## Computed volume per atom, density of states near the Fermi level and maximum atomic spin moment of crystals of space group I4/mmm

Let's look at 17 crystals of space group I4/mmm. We use VASP with PBEsol to calculate their volume per atom, density of states near the Fermi level and maximum atomic spin moment, and the table sums them up.

| crystal | volume per atom (Å³) | DOS within 0.2 eV of the Fermi level (states/eV per atom) | max. spin moment of an atom (μB) |
|---|---|---|---|
| LaFe2Pb2 | 22.36 | 0.85 | 2.6 |
| Sr2MnS4 | 21.70 | 0.43 | 2.9 |
| HoOs2Sn2 | 21.08 | 1.49 | 3.5 |
| Ce2SbO2 | 19.49 | 1.84 | 0.5 |
| KFe2As2 | 18.85 | 0.85 | 0.8 |
| ThMn2Si2 | 16.03 | 0.64 | 1.8 |
| MnAu2 | 15.99 | 0.31 | 3.8 |
| MnAgGe | 15.69 | 0.42 | 3.2 |
| LuMn2Si2 | 14.64 | 0.51 | 1.8 |
| Pr2CuO4 | 12.79 | 1.93 | 1.7 |
| Sm2CuO4 | 12.57 | 1.63 | 5.0 |
| Co2Rh2Ru | 12.33 | 1.16 | 1.6 |
| FeCo2 | 10.66 | 0.81 | 2.5 |
| FeCo2Ni | 10.58 | 0.98 | 2.5 |
| CrNi3 | 10.52 | 0.95 | 1.2 |
| ZrRu2N3 | 10.31 | 0.60 | 0.5 |
| Nb3V2N5 | 9.79 | 0.68 | 0.7 |

Pr2CuO4 has the highest density of states near the Fermi level in the table, 1.93 states/eV per atom, and MnAu2 has the lowest, 0.31 states/eV per atom. If we plot density of states near the Fermi level against maximum atomic spin moment for these crystals, we get no clear pattern. We get a mean density of states near the Fermi level of 1.80 states/eV per atom for the 3 crystals that contain oxygen and 0.76 states/eV per atom for all the others.